Density and volume per atom in crystals of space group P4/mmm

This table reports calculated density and volume per atom for 13 crystals of space group P4/mmm. The calculations used vdW-DF-cx in SIESTA.

| crystal | density (g/cm³) | volume per atom (Å³) |
|---|---|---|
| AlIrBi2O6 | 10.39 | 11.7 |
| TaCo2Ag | 12.74 | 13.3 |
| LiCdH2 | 4.35 | 11.6 |
| Pt5PbSb | 16.72 | 18.5 |
| SrCaTa2O6 | 7.51 | 12.9 |
| CuIr | 16.24 | 13.1 |
| TaW2Mo | 16.58 | 16.1 |
| K2PtCl4 | 3.60 | 27.4 |
| AgPt | 15.75 | 16.0 |
| Cs2NaLaCl6 | 3.09 | 34.4 |
| Al2CoRu | 7.07 | 12.6 |
| Ba2TiNbO6 | 6.42 | 13.2 |
| NaLiH2 | 1.14 | 11.6 |

Sorting the crystals by density does not produce any clear ordering in volume per atom. Density is obtained as the ratio of mean atomic mass to volume per atom. Expressing the mass in u and the volume in Å³, a factor of 1.6605 yields g/cm³.